Density of states near the Fermi level and work function of films that contain lithium

The table below lists the density of states near the Fermi level and work function of 8 films that contain lithium, calculated with PBEsol in Quantum ESPRESSO. The structures used here had been relaxed beforehand with PBE.

```
crystal          crystal structure                     film  DOS within 0.2 eV of the Fermi level (states/eV per atom)  work function (eV)
LiNiO2(001)               I4_1/amd                    8.3 Å                                                       0.50                 5.0
LiAg2Au3(11-20)                  –   9 Å, Li at the surface                                                       0.33                 3.9
LiAg(110)                        –  11 Å, Li at the surface                                                       0.31                 3.6
LiMnNi(110)                      –   8 Å, Li at the surface                                                       0.71                 3.6
Li3Mg2(110)                      –   9 Å, Li at the surface                                                       0.55                 3.3
Li3Y2Ag5(110)                    –   11 Å, Y at the surface                                                       0.69                 3.0
Li2Zn(11-20)                   R3m                   10.0 Å                                                       0.39                 2.8
LiTiO2(100)               I4_1/amd                   10.2 Å                                                       0.38                 2.2
```

At the top of the range for work function was LiNiO2(001) with 5.0 eV. At the bottom was LiTiO2(100) with 2.2 eV. No clear trend linked the work function to the density of states near the Fermi level in this set of crystals.